**Crystals that contain titanium: density, maximum zone-centre phonon frequency without LO shift, volume per atom and minimum optical phonon frequency**

Calculations with SevenNet-l3i5+D3(BJ) in SevenNet 0.13.0 gave the density, maximum zone-centre phonon frequency without LO shift, volume per atom and minimum optical phonon frequency of the 11 crystals that contain titanium listed here.

\begin{tabular}{lrrrr}
\hline
crystal & density (g/cm³) & max. phonon at Γ, no LO shift (cm⁻¹) & volume per atom (Å³) & min. optical phonon at Γ (cm⁻¹) \\
\hline
CaTiO3 (P4mm) & 3.83 & 639 & 11.77 & 125.22 \\
NaLaTi2O6 (I-42m) & 5.09 & 813 & 11.53 & -75.54 \\
TiSiS4 (P-4m2) & 2.58 & 565 & 21.91 & 36.29 \\
ZrTiPb2O6 (Amm2) & 7.71 & 701 & 13.98 & 18.68 \\
HfTiBr8 (P2) & 4.68 & 324 & 30.72 & 26.13 \\
La2Ti2O7 (Cmc2\_1) & 5.79 & 784 & 12.65 & 42.36 \\
MgTiO3 (P4mm) & 3.20 & 821 & 12.45 & 112.21 \\
TiO2 (Pbcn) & 4.28 & 790 & 10.33 & 129.33 \\
TiC3O8 (C2) & 3.22 & 1175 & 9.11 & 128.79 \\
SrTi2PbO6 (Amm2) & 6.54 & 772 & 12.36 & 60.38 \\
Ba2TiPbO6 (Fm-3m) & 7.19 & 709 & 14.46 & 48.30 \\
\hline
\end{tabular}

Volume per atom and maximum zone-centre phonon frequency without LO shift tended to move in opposite directions: where the volume per atom was larger, the maximum zone-centre phonon frequency without LO shift was mostly lower. Against this tendency, the maximum zone-centre phonon frequency without LO shift of La2Ti2O7 (784 cm⁻¹) was higher than that of CaTiO3 (639 cm⁻¹), even though its volume per atom was larger (12.65 Å³ against 11.77 Å³). At 1175 cm⁻¹, TiC3O8 showed the highest maximum zone-centre phonon frequency without LO shift of the table. HfTiBr8 showed the lowest maximum zone-centre phonon frequency without LO shift, at 324 cm⁻¹. In the phonon table, negative frequencies were used to denote imaginary frequencies. An imaginary frequency indicated that the structure was not stable in the form that was calculated.